This table covers 13 crystals of space group P-3m1. It shows formation energy and density of states near the Fermi level. Each value is a PBE result from VASP 6.6.1.

```
crystal     formation energy (eV/atom)  DOS within 0.2 eV of the Fermi level (states/eV per atom)
ZrHfHg2Si2                      0.0357                                                        0.7
Zr2InSe3                       -1.0084                                                        0.6
Zn3Te2Se                       -0.2325                                                        0.4
LaAl2Ga2                       -0.3382                                                        0.5
Ta2NbO6                        -2.3300                                                        0.6
Zr2TiN3                        -1.7154                                                        0.4
Ir2Si3                         -0.4462                                                        0.2
SrSi2Sn2                       -0.1063                                                        0.3
TiTa2C3                        -0.7644                                                        0.3
NbSn2O6                        -1.7557                                                        0.3
YAl2Si2                        -0.3875                                                        0.3
MnTl2CoI6                      -0.4584                                                        0.8
Zr4Mo2NO                       -0.8762                                                        0.9
```

Knowing the density of states near the Fermi level of a crystal here does not help predict its formation energy. At the top of the range is ZrHfHg2Si2, with the highest formation energy: 0.0357 eV/atom. At the bottom is Ta2NbO6, with -2.3300 eV/atom.